## Calculated maximum gap near the Fermi level and maximum shift of a host atom of point defects in crystals that contain phosphorus

Here the calculated maximum gap near the Fermi level and maximum shift of a host atom are shown for 11 point defects in crystals that contain phosphorus. The values come from PBE calculations carried out in Quantum ESPRESSO.

```json
[
  {"crystal": "Sc2AsPO8", "crystal structure": "I-4m2", "defect": "As-on-Sc antisite (site 2 of 2), cell of 36 atoms", "max. gap near the Fermi level (eV)": 2.96, "max. shift of a host atom (Å)": 0.1},
  {"crystal": "Al6P5N", "crystal structure": "P31m", "defect": "N-on-P antisite (site 1 of 2), cell of 36 atoms", "max. gap near the Fermi level (eV)": 1.52, "max. shift of a host atom (Å)": 0.3},
  {"crystal": "Al2GaAs2P", "crystal structure": "P3m1", "defect": "Ga vacancy, cell of 23 atoms", "max. gap near the Fermi level (eV)": 1.12, "max. shift of a host atom (Å)": 0.2},
  {"crystal": "AlIn3P4", "crystal structure": "Pmm2", "defect": "Al-on-In antisite (site 1 of 2), cell of 32 atoms", "max. gap near the Fermi level (eV)": 1.00, "max. shift of a host atom (Å)": 0.2},
  {"crystal": "GaInP2", "crystal structure": "P-4m2", "defect": "Ga vacancy, cell of 31 atoms", "max. gap near the Fermi level (eV)": 0.84, "max. shift of a host atom (Å)": 0.2},
  {"crystal": "B4P3N", "crystal structure": "Pmm2", "defect": "B interstitial, cell of 33 atoms", "max. gap near the Fermi level (eV)": 0.70, "max. shift of a host atom (Å)": 1.4},
  {"crystal": "Al2AsP", "crystal structure": "Cm", "defect": "P interstitial, cell of 37 atoms", "max. gap near the Fermi level (eV)": 0.61, "max. shift of a host atom (Å)": 0.5},
  {"crystal": "K4HgP2", "crystal structure": "R-3m", "defect": "P-on-Hg antisite, cell of 28 atoms", "max. gap near the Fermi level (eV)": 0.61, "max. shift of a host atom (Å)": 0.9},
  {"crystal": "CuP2", "crystal structure": "P2_1/c", "defect": "Cu interstitial, cell of 25 atoms", "max. gap near the Fermi level (eV)": 0.45, "max. shift of a host atom (Å)": 0.8},
  {"crystal": "B2PN", "crystal structure": "R3m", "defect": "P-on-B antisite (next to 3 N and 1 P), cell of 28 atoms", "max. gap near the Fermi level (eV)": 0.36, "max. shift of a host atom (Å)": 0.4},
  {"crystal": "Al2PN", "crystal structure": "P3m1", "defect": "Al interstitial, cell of 37 atoms", "max. gap near the Fermi level (eV)": 0.34, "max. shift of a host atom (Å)": 1.1}
]
```

The two ends of the maximum shift of a host atom column are the B interstitial in B4P3N, whose value of 1.4 Å is the largest, and the As-on-Sc antisite in Sc2AsPO8, whose value of 0.1 Å is the smallest. Across most of the table, the crystals with a larger maximum gap near the Fermi level are the ones with a smaller maximum shift of a host atom. The P-on-B antisite in B2PN and the B interstitial in B4P3N are one counterexample. The maximum gap near the Fermi level of the B interstitial in B4P3N (0.70 eV) is larger than that of the P-on-B antisite in B2PN (0.36 eV), but the maximum shift of a host atom of the B interstitial in B4P3N (1.4 Å) is larger than that of the P-on-B antisite in B2PN (0.4 Å). The N-on-P antisite in Al6P5N and the Al-on-In antisite in AlIn3P4 also depart from the tendency: the maximum gap near the Fermi level is larger for the N-on-P antisite in Al6P5N (1.52 eV) than for the Al-on-In antisite in AlIn3P4 (1.00 eV), whereas the maximum shift of a host atom is larger for the N-on-P antisite in Al6P5N (0.3 Å) than for the Al-on-In antisite in AlIn3P4 (0.2 Å). The 3 crystals that contain arsenic have a mean maximum shift of a host atom of 0.3 Å, against 0.7 Å for the rest.